# Results for point defects in crystals that contain rubidium: gap between filled and empty levels and maximum atomic spin moment

Values of gap between filled and empty levels and maximum atomic spin moment were calculated for 16 point defects in crystals that contain rubidium using PBEsol in VASP 6.6.1 and are tabulated here.

```
crystal      crystal structure                                                                        defect  gap between filled and empty levels (eV)  max. spin moment of an atom (μB)
Rb3NbO8                  I-42m                                                     N-doped, cell of 24 atoms                                     1.331                             0.444
RbMgHBr2                  Pmmm                                                  Br vacancy, cell of 29 atoms                                     0.602                             0.025
Rb2MgF4                 I4/mmm                                                    Au-doped, cell of 35 atoms                                     0.565                             0.612
RbKMg2F6                P4/mmm                                     F vacancy (site 1 of 3), cell of 29 atoms                                     0.561                             0.041
RbCuO                   I4/mmm                                                                       8.33% N                                     0.428                             0.318
RbAgO                   I4/mmm                                                    Co-doped, cell of 36 atoms                                     0.388                             1.763
Rb2GeS3                   C2/m                                                                      5.56% Br                                     0.309                             0.225
RbH                     I4/mmm       H interstitial, −2% biaxial strain in the (001) plane, cell of 33 atoms                                     0.268                             0.050
Rb2TiCu2S4            P4_2/mcm                                                                       6.25% P                                     0.170                             0.176
CsRbLiInCl6              F-43m                                                    Ge-doped, cell of 40 atoms                                     0.135                             0.271
RbAuSe                    Cmcm  Au-on-Se antisite, +1.6% biaxial strain in the (100) plane, cell of 24 atoms                                     0.090                             0.165
RbMgH3        cubic perovskite                                                   H vacancy, cell of 39 atoms                                     0.025                             0.034
CsRbIBr                 P4/mmm                                                                      12.5% Te                                     0.000                             0.412
RbMgBO3               P6_3/mmc                                                  Mg vacancy, cell of 35 atoms                                     0.000                             0.112
RbKH2                   P4/mmm                                                                         25% O                                     0.000                             0.437
RbCdF3        cubic perovskite                                                    Ag-doped, cell of 35 atoms                                     0.000                             0.513
```

The data give no clear connection between gap between filled and empty levels and maximum atomic spin moment. A mean maximum atomic spin moment of 0.659 μB is found for the 4 crystals that contain oxygen. The other crystals average 0.247 μB. Co-doped RbAgO shows the largest maximum atomic spin moment in the table (1.763 μB). The smallest maximum atomic spin moment belongs to the Br vacancy in RbMgHBr2 (0.025 μB).